### Crystals that contain cobalt: density and volume per atom

The table lists the density and volume per atom of 15 crystals that contain cobalt, calculated with PET-OMat-S in UPET 0.3.1. We take the mean atomic mass from the formula. It is not a calculation result.

| crystal | structure | mean atomic mass (u) | density (g/cm³) | volume per atom (Å³) |
|---|---|---|---|---|
| Co2Ni2Pt | R-3m | 86.1 | 11.815 | 12.10 |
| FeCoNi2B4 | Pm | 34.4 | 7.231 | 7.91 |
| YInCo2 | Pmma | 80.4 | 7.438 | 17.95 |
| HfCo | CsCl type | 118.7 | 12.518 | 15.75 |
| TiAlCo2 | P4/mmm | 48.2 | 6.419 | 12.46 |
| CoCu | Fd-3m | 61.2 | 9.000 | 11.30 |
| Al6Co2RhRu3 | Cm | 57.2 | 7.332 | 12.94 |
| Co2Ni2Pd3Pt | Amm2 | 93.7 | 11.740 | 13.25 |
| Co2NiIrSi4 | Pm | 60.1 | 7.968 | 12.53 |
| MnCoPt6 | P4/mmm | 160.5 | 17.896 | 14.90 |
| CoNiSe2 | P-3m1 | 68.9 | 7.620 | 15.01 |
| CaCoO2 | P4/mmm | 32.8 | 4.406 | 12.34 |
| Co6Ni5Cu | P3m1 | 59.2 | 9.055 | 10.86 |
| Co6NiRu | Pm | 64.2 | 9.445 | 11.28 |
| Co2AuSn | P4/mmm | 108.4 | 12.255 | 14.69 |

The density ranges from 4.406 g/cm³ for CaCoO2 up to 17.896 g/cm³ for MnCoPt6. A higher mean atomic mass usually goes with a higher density in this set. The trend fails for YInCo2 against Co6Ni5Cu: YInCo2 leads in mean atomic mass (80.4 u against 59.2 u), but its density is lower (7.438 g/cm³ against 9.055 g/cm³). Density is mean atomic mass divided by volume per atom. For YInCo2 the volume per atom is 17.95 Å³, against 10.86 Å³ for Co6Ni5Cu, and this is enough to make YInCo2 the less dense crystal although its atoms are heavier. The 3 crystals that contain platinum have a mean density of 13.817 g/cm³, the others 8.391 g/cm³.